## Crystals that contain cadmium compared by maximum zone-centre phonon frequency without LO shift, density and band gap

Here are 8 crystals that contain cadmium with their maximum zone-centre phonon frequency without LO shift, density and band gap, all calculated with PBE in VASP 6.6.1.

```
crystal     structure  max. phonon at Γ, no LO shift (cm⁻¹)  density (g/cm³)  band gap (eV)
CdTiO3            R-3                                   658             5.64           2.92
Al2CdS4           I-4                                   431             3.01           2.72
BaCdF4         P4/mmm                                   354             5.35           3.80
Zn2Cd2SeS3       P3m1                                   311             4.60           1.08
Mg2ZnCdS4        P4mm                                   301             4.00           0.63
Cd4Hg2Se5S       P3m1                                   243             5.99           0.00
MgCd3Te4         Amm2                                   240             5.06           0.92
Cd2AgAu       Heusler                                   119            11.33           0.00
```

As a rule, though not a strict one, a crystal with a larger band gap also has a higher maximum zone-centre phonon frequency without LO shift. BaCdF4 and CdTiO3 go against this: BaCdF4 has the larger band gap (3.80 eV against 2.92 eV), yet its maximum zone-centre phonon frequency without LO shift is lower, 354 cm⁻¹ against 658 cm⁻¹. CdTiO3 has the highest maximum zone-centre phonon frequency without LO shift in the table, 658 cm⁻¹, and Cd2AgAu the lowest, 119 cm⁻¹.